I ran r2SCAN calculations in the unnamed code for 14 crystals that contain carbon and collected their mean nearest-neighbour distance and c-axis product of resistivity and mean free path in the table below. Mean atomic mass is fixed by the formula, so it is not a result of these calculations.

| crystal | structure | mean nearest-neighbour distance (Å) | c-axis product of resistivity and mean free path (×10⁻¹⁶ Ω m²) | mean atomic mass (u) |
|---|---|---|---|---|
| TaWC2 | P3m1 | 2.031 | 6.671 | 97 |
| HfTaC2 | P4/mmm | 2.268 | 9.058 | 96 |
| Ti2Ta2CN | P3m1 | 2.138 | 11.400 | 81 |
| HfTaC2 | P-3m1 | 2.298 | 12.057 | 96 |
| HfTi2C2N | I4mm | 2.124 | 12.457 | 52 |
| NbVC | I-4m2 | 2.027 | 16.706 | 52 |
| Zr2NbCN2 | I4mm | 2.243 | 23.539 | 53 |
| ZrHfC2 | R-3m | 2.332 | 28.971 | 73 |
| Li2YB2C | I4/mmm | 1.939 | 32.398 | 23 |
| Zr3C2 | P-3m1 | 2.285 | 32.447 | 60 |
| Ti2MoCN2 | I4mm | 2.092 | 36.159 | 39 |
| Ti2AsC | R-3m | 2.290 | 68.031 | 46 |
| NbAlC2 | P3m1 | 2.053 | 74.743 | 36 |
| HfMoCN | P3m1 | 2.212 | 130.151 | 75 |

No crystal in the table exceeds HfMoCN in c-axis product of resistivity and mean free path (130.151 ×10⁻¹⁶ Ω m²), and none falls below TaWC2 (6.671 ×10⁻¹⁶ Ω m²). I see a tendency for the mean atomic mass to run against the c-axis product of resistivity and mean free path: where the c-axis product of resistivity and mean free path is larger, the mean atomic mass is mostly lower.

One exception is HfMoCN: its c-axis product of resistivity and mean free path is larger than that of Li2YB2C (130.151 ×10⁻¹⁶ Ω m² against 32.398 ×10⁻¹⁶ Ω m²), yet its mean atomic mass is higher (75 u against 23 u). The same happens with ZrHfC2 and HfTi2C2N. Although ZrHfC2 has the larger c-axis product of resistivity and mean free path (28.971 ×10⁻¹⁶ Ω m² versus 12.457 ×10⁻¹⁶ Ω m²), its mean atomic mass is higher: 73 u against 52 u for HfTi2C2N. With values of 32.398 ×10⁻¹⁶ Ω m² and 32.447 ×10⁻¹⁶ Ω m², Li2YB2C and Zr3C2 are almost equal in c-axis product of resistivity and mean free path, yet their mean atomic mass differs clearly: 23 u against 60 u. Some of these crystals exist only on paper, and calculations like these do not show which of them can be made.